Each row of the table is one of 11 point defects in crystals that contain oxygen. The columns give the gap between filled and empty levels, maximum atomic spin moment and distance to the site's neighbours. All entries were obtained with BEEF-vdW in VASP.

| crystal | crystal structure | defect | gap between filled and empty levels (eV) | max. spin moment of an atom (μB) | mean distance to neighbours (Å) |
|---|---|---|---|---|---|
| MgAl2O4 | Cmcm | P-doped, cell of 70 atoms | 1.18 | 0.357 | 2.2656 |
| SiO2 | P3_221 | Cd-doped, cell of 54 atoms | 0.10 | 0.330 | 2.1056 |
| WO3 | P4/ncc | Lu-doped, cell of 32 atoms | 0.00 | 0.855 | 2.1477 |
| GaInO3 | P6_3/mmc | Ni-doped, cell of 40 atoms | 0.00 | 0.749 | 1.9535 |
| HfO2 | Pca2_1 | 6.25% Y | 0.00 | 0.074 | 2.2946 |
| TiO2 | I4_1/amd | Bi-doped, cell of 30 atoms | 0.18 | 0.167 | 2.1961 |
| LaGaO3 | R-3c | Pb-doped, cell of 40 atoms | 0.07 | 0.255 | 2.2763 |
| Y2Si2O7 | C2/m | Hf-doped, cell of 33 atoms | 0.21 | 0.539 | 2.1904 |
| LiTaO3 | R3c | 12.5% Ga | 0.37 | 0.466 | 2.0083 |
| MgO | rock salt | Ti-doped, cell of 54 atoms | 0.00 | 1.589 | 2.1886 |
| ZnSiO3 | R-3 | In-doped, cell of 40 atoms | 0.00 | 0.094 | 2.1329 |

The distances to the site's neighbours and the gaps between filled and empty levels of these crystals appear unrelated. P-doped MgAl2O4 and Pb-doped LaGaO3 have nearly the same distance to the site's neighbours, 2.2656 Å and 2.2763 Å. Their gaps between filled and empty levels differ clearly, 1.18 eV against 0.07 eV.